## Debye temperature and formation energy of crystals that contain iridium

This table gathers calculated Debye temperature and formation energy for 14 crystals that contain iridium. The calculations were done in MACE 0.3.16 with MACE-MPA-0.

```
crystal       structure  elastic Debye temperature (K)  formation energy (eV/atom)
ThIr2       cubic Laves                          202.7                       -0.82
YCoIr4             Cmmm                          295.6                       -0.27
AlInIr6          P4/mmm                          326.2                       -0.12
AlGaIr2          P4/mmm                          329.6                       -0.68
CuIr              P-3m1                          338.7                        0.07
TiPt2IrSi4           Pm                          339.9                       -0.66
Ni3IrSi8           Cmmm                          373.6                       -0.39
NiCuIr             P3m1                          378.1                        0.07
CoIrSiGe         Pmn2_1                          378.6                       -0.45
Ni3IrSi8         P4/mmm                          389.9                       -0.39
Al2Ir             P-62m                          403.6                       -0.78
Ir3RuO8            Immm                          433.1                       -1.00
Al2RhIr          P4/mmm                          443.4                       -1.03
CoIrRu             P3m1                          472.1                        0.10
```

The Debye temperature spans from 202.7 K for ThIr2 to 472.1 K for CoIrRu. For these crystals, the Debye temperature and the formation energy seem to vary independently of each other.